We calculated the densities of states near the Fermi level of 6 crystals of space group R-3m with PBE, using CP2K, and collected the results in the table below. For the structures, we relied on a prior relaxation with PBE+D3(BJ). The mean atomic mass column is derived from the formula alone and is not part of the computed results.

```json
[
  {"crystal": "Ta2CS2", "DOS within 0.2 eV of the Fermi level (states/eV per atom)": 0.26, "mean atomic mass (u)": 87.61},
  {"crystal": "Pt2Te3", "DOS within 0.2 eV of the Fermi level (states/eV per atom)": 0.28, "mean atomic mass (u)": 154.59},
  {"crystal": "Ta2SiS2", "DOS within 0.2 eV of the Fermi level (states/eV per atom)": 0.34, "mean atomic mass (u)": 90.82},
  {"crystal": "MoS2", "DOS within 0.2 eV of the Fermi level (states/eV per atom)": 0.34, "mean atomic mass (u)": 53.36},
  {"crystal": "TaS2", "DOS within 0.2 eV of the Fermi level (states/eV per atom)": 0.48, "mean atomic mass (u)": 81.69},
  {"crystal": "TaTe2", "DOS within 0.2 eV of the Fermi level (states/eV per atom)": 0.62, "mean atomic mass (u)": 145.38}
]
```

The mean atomic mass does not follow the density of states near the Fermi level in any obvious way here.